Defect formation energy and maximum shift of a host atom of point defects in crystals that contain oxygen

This table holds defect formation energy and maximum shift of a host atom for 14 point defects in crystals that contain oxygen, each obtained from PBEsol calculations run in VASP.

\begin{tabular}{lrrrr}
\hline
crystal & crystal structure & defect & defect formation energy (eV) & max. shift of a host atom (Å) \\
\hline
ZrHfO4 & I4\_1/a & Zr interstitial, cell of 25 atoms & 2.91 & 0.2 \\
NbPO5 & P4/nmm & O vacancy (next to 1 Nb), cell of 27 atoms & 5.94 & 0.3 \\
TiSn3O8 & Cmmm & Sn vacancy (site 1 of 2), cell of 23 atoms & 11.63 & 0.5 \\
Zn3CdO4 & P3m1 & O vacancy (site 2 of 4), cell of 31 atoms & 3.99 & 0.3 \\
LiInO & P4/mmm & In interstitial, cell of 25 atoms & 0.04 & 1.9 \\
Li14P2N6O3 & P-3 & Li vacancy (9-fold site), cell of 24 atoms & 2.20 & 0.4 \\
HfWO5 & C2/m & O vacancy (next to 2 Hf and 1 W), cell of 27 atoms & 5.30 & 0.3 \\
MgAlInO4 & Imma & Al vacancy, cell of 27 atoms & 11.33 & 0.4 \\
LaGaO3 & R-3c & Ga-on-La antisite, cell of 30 atoms & 6.03 & 0.6 \\
TiO2 & Pbcn & He interstitial, cell of 25 atoms & 1.74 & 0.1 \\
Si3SnO8 & Immm & Si vacancy (site 1 of 2), cell of 35 atoms & 13.76 & 0.3 \\
Ba2LaTaCu2O8 & P4/mmm & Ba vacancy, cell of 27 atoms & 7.62 & 0.2 \\
ScAlCu2O4 & P2/m & O interstitial, cell of 33 atoms & -0.33 & 0.4 \\
CaTi4P6O24 & R-3 & Ti vacancy (site 1 of 2), cell of 34 atoms & 17.22 & 0.5 \\
\hline
\end{tabular}

The Ti vacancy in CaTi4P6O24 has the highest defect formation energy in the table, 17.22 eV, and the O interstitial in ScAlCu2O4 the lowest, -0.33 eV. Knowing the maximum shift of a host atom of an entry says little about its defect formation energy in this table. Mean defect formation energy: 10.20 eV for the 3 entries that contain titanium, 5.34 eV for the rest. The defects are neutral. Their energies are for atoms exchanged with the pure elements.